Below are calculated densities of states near the Fermi level for 15 crystals that contain tellurium. The method throughout is HSE06, and the code is the unnamed code. Keep in mind that the geometries were taken from an r2SCAN+rVV10 relaxation done beforehand. No calculation is needed for the mean atomic mass: it follows from the chemical formula.

| crystal | structure | DOS within 0.2 eV of the Fermi level (states/eV per atom) | mean atomic mass (u) |
|---|---|---|---|
| PtMoTe4 | P-6m2 | 0.35 | 133.6 |
| Sn2Te | Cmcm | 0.06 | 121.7 |
| MoSnTe4 | P-6m2 | 0.28 | 120.8 |
| Pt2TeSe2S | P3m1 | 0.11 | 118.0 |
| NbMoTe4 | P-6m2 | 0.41 | 116.5 |
| In2Ge2Te5 | P-3m1 | 0.19 | 112.5 |
| Hf2TeSe2S | P3m1 | 0.11 | 112.4 |
| Ge2Te3 | P-31m | 0.31 | 105.6 |
| MnGeTe3 | R-3 | 0.31 | 102.1 |
| VTe2 | CdI2 type | 0.38 | 102.0 |
| Ge2Te | Cmcm | 0.07 | 91.0 |
| Ge2TeSe2S | P3m1 | 0.36 | 77.1 |
| V2TeSe2S | P3m1 | 0.20 | 69.9 |
| Ti2TeSe2S | P3m1 | 0.24 | 68.9 |
| Si2Te | Cmcm | 0.03 | 61.3 |

The highest density of states near the Fermi level belongs to NbMoTe4, with 0.41 states/eV per atom, and the lowest density of states near the Fermi level to Si2Te, with 0.03 states/eV per atom. Knowing the mean atomic mass of a crystal here does not tell you much about its density of states near the Fermi level. For Si2Te 0.03 states/eV per atom, Ge2Te 0.07 states/eV per atom, Sn2Te 0.06 states/eV per atom, where one element steps down its group, the density of states near the Fermi level follows no single direction. Although Sn2Te and MoSnTe4 are close in mean atomic mass (121.7 u and 120.8 u), they are well apart in density of states near the Fermi level (0.06 states/eV per atom and 0.28 states/eV per atom). For the 3 entries that contain molybdenum, the mean density of states near the Fermi level comes to 0.35 states/eV per atom. For all other entries it is 0.20 states/eV per atom.